This table gives the formation energy, shear modulus, bulk modulus and longitudinal speed of sound of 13 crystals of space group Immm, as obtained from PET-OMat-S calculations carried out in UPET 0.3.1.

| crystal | formation energy (eV/atom) | shear modulus (GPa) | bulk modulus (GPa) | longitudinal speed of sound (km/s) |
|---|---|---|---|---|
| AgW3 | 0.5555 | 74 | 230.9 | 4.46 |
| NbWSi2 | -0.0431 | 68 | 183.6 | 5.50 |
| AlCoCu2 | -0.1344 | 38 | 149.6 | 5.19 |
| Ni3Ru2Si10 | -0.3639 | 40 | 155.3 | 6.35 |
| Ni4IrSi10 | -0.3917 | 41 | 158.2 | 6.12 |
| Ag3BrCl2 | -0.5221 | 8 | 40.4 | 2.99 |
| Y2Ni2Ge | -0.6298 | 36 | 92.9 | 4.60 |
| Nb3CN2 | -0.8315 | 144 | 277.5 | 7.74 |
| Hf2NbC3 | -0.8673 | 178 | 246.8 | 6.60 |
| Hf2InN3 | -0.9334 | 92 | 175.9 | 5.06 |
| Mg2MnSe3 | -0.9450 | 39 | 65.0 | 5.07 |
| TbIrSi2 | -0.9470 | 69 | 138.9 | 4.96 |
| Ti3CN2 | -1.5099 | 179 | 254.6 | 9.75 |

In most cases, a higher bulk modulus goes together with a higher shear modulus. A comparison of Ni3Ru2Si10 with TbIrSi2 runs against this tendency: Ni3Ru2Si10 has a higher bulk modulus (155.3 GPa against 138.9 GPa), and yet its shear modulus, 40 GPa, is lower than the 69 GPa of TbIrSi2. The highest shear modulus in the table belongs to Ti3CN2, with 179 GPa, and the lowest shear modulus to Ag3BrCl2, with 8 GPa.